The table below lists the effective electron mass and band gap of 16 crystals that contain tellurium, calculated with r2SCAN in GPAW. All calculations start from structures that had already been relaxed with PBEsol. The mean atomic mass in the table is not a calculated result. It follows directly from the formula.

| crystal | structure | electron mass (mₑ) | mean atomic mass (u) | band gap (eV) |
|---|---|---|---|---|
| CsPTeH2O3 | Cm | 0.82 | 43 | 3.15 |
| Rb3KNa4Te4 | P-43m | 0.28 | 75 | 2.48 |
| Cs2TeBr6 | Fm-3m | 0.41 | 97 | 2.14 |
| Mg4TeSeS2 | P3m1 | 0.26 | 46 | 2.06 |
| Rb2TeI3Cl3 | R3m | 0.46 | 87 | 2.03 |
| Li2AlGaTe4 | I-4 | 0.49 | 78 | 2.02 |
| MgZn2Te3 | P3m1 | 0.14 | 90 | 1.96 |
| MgCd2Te3 | P3m1 | 0.13 | 105 | 1.66 |
| MgCd3Te2Se2 | Pm | 0.13 | 97 | 1.00 |
| Na2HgSiTeSe3 | Cm | 0.18 | 80 | 0.96 |
| CdPbTe2 | P3m1 | 0.32 | 144 | 0.95 |
| Mg3Te2Se | P-6m2 | 0.39 | 68 | 0.95 |
| Zn2TeS | P3m1 | 0.18 | 73 | 0.77 |
| Zn2CdTeS2 | P3m1 | 0.16 | 72 | 0.72 |
| Cd3HgTe2Se2 | Pm | 0.06 | 119 | 0.39 |
| MgHg2Te3 | P3m1 | 0.04 | 135 | 0.36 |

Of all the crystals listed, CsPTeH2O3 comes out with the largest effective electron mass (0.82 mₑ), while MgHg2Te3 has the smallest (0.04 mₑ). A larger band gap tends to come with a larger effective electron mass in this table. MgZn2Te3 and CdPbTe2 go against this: MgZn2Te3 has a band gap of 1.96 eV and CdPbTe2 one of 0.95 eV, but the effective electron mass is 0.14 mₑ for MgZn2Te3 and 0.32 mₑ for CdPbTe2, so that of MgZn2Te3 is smaller. Averaged over the 3 crystals that contain mercury, the effective electron mass is 0.09 mₑ. For the rest it is 0.32 mₑ. In the series MgZn2Te3 0.14 mₑ, MgCd2Te3 0.13 mₑ, MgHg2Te3 0.04 mₑ, only one element changes, moving down its group, and the effective electron mass goes down at every step.